## Calculated band gap on the k-point mesh, maximum atomic spin moment, formation energy and volume per atom of crystals that contain zinc

We look at the band gap on the k-point mesh, maximum atomic spin moment, formation energy and volume per atom of 19 crystals that contain zinc. The numbers are calculated, not measured. The method is PBE+U, and the program is VASP 6.6.1. Zero stands for any gap under 0.1 eV.

```
crystal      structure  gap on the k-point mesh (eV)  max. spin moment of an atom (μB)  formation energy (eV/atom)  volume per atom (Å³)
GdZn2Al           R-3m                           0.0                              6.97                      -0.320                  19.6
Eu4ZrZn15         R-3m                           0.0                              6.76                      -0.100                  21.2
Rb2EuZn7          Cmcm                           0.0                              6.75                      -0.005                  27.4
Eu2Zn3Hg6         R-3c                           0.0                              6.76                      -0.260                  24.3
VZnNi4O8         F-43m                           0.0                              1.70                      -1.534                  10.6
Eu2Mn2Zn3Sb       Cmcm                           0.0                              6.76                      -0.179                  22.3
Li3V3ZnO8         C2/m                           0.2                              1.45                      -2.296                   9.9
Zn2CrP2O9           C2                           0.9                              2.23                      -2.285                  13.4
K2Zn2Fe4O7    P4_2/mnm                           1.1                              3.68                      -1.547                  14.2
Zn3InFeO6           Cm                           1.3                              4.22                      -1.808                  12.4
Nb2VZnO8            P2                           1.5                              1.00                      -2.662                  11.4
Zn2Co2OF6     I4_1/amd                           1.6                              2.78                      -2.168                  11.7
NaZn3FeF9        P-6c2                           1.6                              3.79                      -2.593                  14.7
Cs2Zn2CoO4        C2/c                           1.8                              2.64                      -1.531                  17.5
Na4Mn3ZnF12      Im-3m                           1.9                              4.66                      -2.843                  14.4
NbVZn2O7          Ima2                           2.0                              0.00                      -2.218                  12.9
KVZnF7            Cmcm                           2.0                              1.01                      -2.922                  13.5
EuZnCl4           Pnna                           2.9                              6.74                      -2.224                  26.9
Rb4Mn3ZnF12      Im-3m                           3.2                              4.67                      -2.973                  15.7
```

Crystals with a higher formation energy mostly have a smaller band gap on the k-point mesh. This is a tendency, not a strict rule. One exception is Cs2Zn2CoO4 against Li3V3ZnO8. Cs2Zn2CoO4 has the higher formation energy (-1.531 eV/atom against -2.296 eV/atom). Yet its band gap on the k-point mesh is larger: 1.8 eV against 0.2 eV. Of all crystals in the table, Rb2EuZn7 has the highest formation energy, at -0.005 eV/atom. The lowest formation energy belongs to Rb4Mn3ZnF12, at -2.973 eV/atom. For VZnNi4O8 and Cs2Zn2CoO4, the formation energy nearly matches, at -1.534 eV/atom and -1.531 eV/atom. The band gap on the k-point mesh clearly does not, at 0.0 eV and 1.8 eV.